This table collects calculated density and density of states near the Fermi level for 7 crystals of three elements, obtained with HSEsol+SOC as implemented in the unnamed plane-wave code. Mean atomic masses were obtained from the formulas, not from the calculations.

```
crystal            mean atomic mass (u)  density (g/cm³)  DOS within 0.2 eV of the Fermi level (states/eV per atom)
ScHfAl (P4/nmm)                   83.48              6.4                                                        0.7
ScHfSn (P4/nmm)                  114.05              8.3                                                        0.4
ScHfSb (P4/nmm)                  115.07              8.6                                                        0.6
Al2CuRh3 (P4/mmm)                 71.04              9.3                                                        0.3
ZrTaN2 (Pmma)                     75.05             11.4                                                        0.3
TaNbN2 (Pmma)                     75.47             12.2                                                        0.1
TaMoN2 (Pmma)                     76.23             12.7                                                        0.3
```

Of all entries, ScHfAl has the highest density of states near the Fermi level (0.7 states/eV per atom) and TaNbN2 the lowest (0.1 states/eV per atom). There is a tendency for the density of states near the Fermi level to be lower where the density is higher.

This does not hold for ScHfSb and ScHfSn. The density of ScHfSb is higher (8.6 g/cm³ against 8.3 g/cm³), while its density of states near the Fermi level is higher (0.6 states/eV per atom against 0.4 states/eV per atom). Averaged over the 3 crystals that contain scandium, the density of states near the Fermi level is 0.6 states/eV per atom, compared with 0.2 states/eV per atom for the rest.